UPET was used with PET-OMat-S for all entries. The table holds estimated Vickers hardness, density and longitudinal speed of sound. It covers 9 crystals of four elements.

| crystal | estimated Vickers hardness (GPa) | density (g/cm³) | longitudinal speed of sound (km/s) |
|---|---|---|---|
| GaInAsN (Pmm2) | 4 | 5.83 | 4.47 |
| AlIn2SbAs2 (Imm2) | 4 | 4.92 | 4.12 |
| Ga3InSbP3 (Pmm2) | 5 | 4.63 | 4.76 |
| GaIn2SbAs2 (Cm) | 4 | 5.32 | 3.89 |
| AlGaIn2P4 (Pmm2) | 6 | 3.98 | 5.47 |
| AlGaIn2Sb4 (Pmm2) | 3 | 5.08 | 3.71 |
| Al2Ga2InP5 (I-4m2) | 7 | 3.51 | 6.15 |
| In6SbAsP4 (Pm) | 4 | 4.90 | 4.23 |
| Ga5AsP3N (Imm2) | 8 | 4.57 | 5.75 |

The longitudinal speed of sound tends to follow the estimated Vickers hardness. Crystals whose estimated Vickers hardness is higher mostly have a longitudinal speed of sound that is higher. An exception is Ga5AsP3N compared with Al2Ga2InP5. Its estimated Vickers hardness is higher: 8 GPa versus 7 GPa. Its longitudinal speed of sound is lower: 5.75 km/s versus 6.15 km/s. Among these crystals, Al2Ga2InP5 has the highest longitudinal speed of sound. AlGaIn2Sb4 has the lowest one. 5 of the crystals contain antimony. Their mean longitudinal speed of sound is 4.14 km/s. For the others it is 5.46 km/s.